# Calculated surface energy and minimum direct gap of films that contain carbon

The table below lists the surface energy and minimum direct gap of 12 films that contain carbon, as calculated with r2SCAN in the unnamed plane-wave code.

```
crystal,crystal structure,film,surface energy (J/m²),minimum direct gap (eV)
WMoSi2C4(11-20),P3m1,7.7 Å,2.120,0.2
Ga2CO(11-20),R3m,9.9 Å,1.215,0.2
Si3Ge2SnC2(11-20),P3m1,7.2 Å,0.879,0.5
SrB2C2(101),I4/mcm,8.9 Å,1.230,0.6
ScGa3C3(11-20),P-6m2,6.9 Å,0.154,0.7
K2PtC2(11-20),P-3m1,10.4 Å,0.398,0.8
CaC2(001),I4/mmm,12.7 Å,0.711,2.0
Ag2CO3(001),P2_1/m,4.9 Å,0.510,2.2
RbSrCO3F(11-20),P-6m2,13.2 Å,0.514,4.3
KSrCO3F(11-20),P-6m2,10.5 Å,0.510,4.3
KCSN(010),Pbcm,13.1 Å,0.212,4.7
CO2(001),P4_12_12,12.7 Å,-0.515,6.5
```

A larger minimum direct gap tends to go with a lower surface energy in this table. RbSrCO3F(11-20) and ScGa3C3(11-20) run against this tendency. Although RbSrCO3F(11-20) has the larger minimum direct gap (4.3 eV, compared with 0.7 eV for ScGa3C3(11-20)), its surface energy of 0.514 J/m² is higher than the 0.154 J/m² of ScGa3C3(11-20). For the 5 crystals that contain oxygen, the mean minimum direct gap is 3.5 eV. For the remaining crystals it is 1.4 eV.